**Elastic constant C12, elastic constant C33 and mean nearest-neighbour distance for a set of crystals of space group P6_3/mmc**

The values below are calculated, not measured. They give the elastic constant C12, elastic constant C33 and mean nearest-neighbour distance of 10 crystals of space group P6_3/mmc, from PBEsol runs in GPAW.

| crystal | C12 (GPa) | C33 (GPa) | mean nearest-neighbour distance (Å) |
|---|---|---|---|
| Ti3SiC2 | 96.1 | 371.73 | 2.19 |
| Ta2Al3Ni | 81.8 | 364.16 | 2.57 |
| ScInSe3 | 73.6 | 117.74 | 2.64 |
| NaHgSb | 48.2 | 18.68 | 3.00 |
| MgI2 | 23.3 | 81.23 | 2.83 |
| Cs2Se | 22.8 | 22.64 | 3.58 |
| Li3As | 19.9 | 93.67 | 2.54 |
| Cs2Te | 18.2 | 20.83 | 3.77 |
| Li3Sb | 16.5 | 76.52 | 2.69 |
| Na3Sb | 15.7 | 49.16 | 3.10 |

Of all crystals here, Cs2Te has the largest mean nearest-neighbour distance. Its value is 3.77 Å. The smallest mean nearest-neighbour distance belongs to Ti3SiC2, with 2.19 Å. The elastic constant C33 and the mean nearest-neighbour distance tend to move in opposite ways. A higher elastic constant C33 usually comes with a smaller mean nearest-neighbour distance. NaHgSb and Cs2Se are a counterexample. With 22.64 GPa against 18.68 GPa, Cs2Se has the higher elastic constant C33. But its mean nearest-neighbour distance is larger: 3.58 Å, against 3.00 Å for NaHgSb.